Table of Fermi velocity and density for crystals of space group F-43m

This table summarises the Fermi velocity and density of 7 crystals of space group F-43m. Each value comes from an r2SCAN calculation run in the unnamed plane-wave code.

\begin{tabular}{lrr}
\hline
crystal & mean Fermi velocity (×10⁵ m/s) & density (g/cm³) \\
\hline
Fe2CoPb & 3.089 & 11.0 \\
Li2InPt & 9.204 & 8.5 \\
Fe2CoSn & 3.205 & 9.0 \\
Fe2CoGe & 3.667 & 8.8 \\
AlNiWMo & 3.253 & 10.7 \\
MgZrTlAg & 4.680 & 8.6 \\
MgHfTlAg & 5.643 & 10.5 \\
\hline
\end{tabular}

At 11.0 g/cm³, the density of Fe2CoPb is the highest in the set. At the other end, Li2InPt has a density of 8.5 g/cm³. On the whole, the density tends to fall as the Fermi velocity rises. The tendency does not hold for MgHfTlAg and Fe2CoGe. The Fermi velocity is 5.643 ×10⁵ m/s for MgHfTlAg and 3.667 ×10⁵ m/s for Fe2CoGe, while the density is 10.5 g/cm³ and 8.8 g/cm³ respectively, so the density of MgHfTlAg is higher.